# Calculated volume per atom and effective electron mass of crystals of space group R3m

This table gives volume per atom and effective electron mass for 10 crystals of space group R3m. They were computed in VASP at the PBEsol level.

| crystal | volume per atom (Å³) | electron mass (mₑ) |
|---|---|---|
| Be3HgSe2S2 | 17.96 | 0.18 |
| MgZr2PbO6 | 14.37 | 0.63 |
| HfSi2N4 | 10.06 | 0.45 |
| Zn3CdHgS5 | 21.47 | 0.12 |
| Sc2CdO4 | 13.29 | 0.44 |
| MgZnAl3GaO8 | 9.73 | 0.33 |
| Al3GaAsP3 | 20.97 | 0.33 |
| ScAl2In2N5 | 13.18 | 0.21 |
| B2CS | 8.93 | 0.35 |
| Pb5Te2SeS2 | 31.45 | 0.66 |

Pb5Te2SeS2 has the largest volume per atom, 31.45 Å³, while B2CS has the smallest, 8.93 Å³. Here the volume per atom shows no consistent relation to the effective electron mass. Calculations of this kind do not show whether all of these crystals can be made. Some exist only on paper.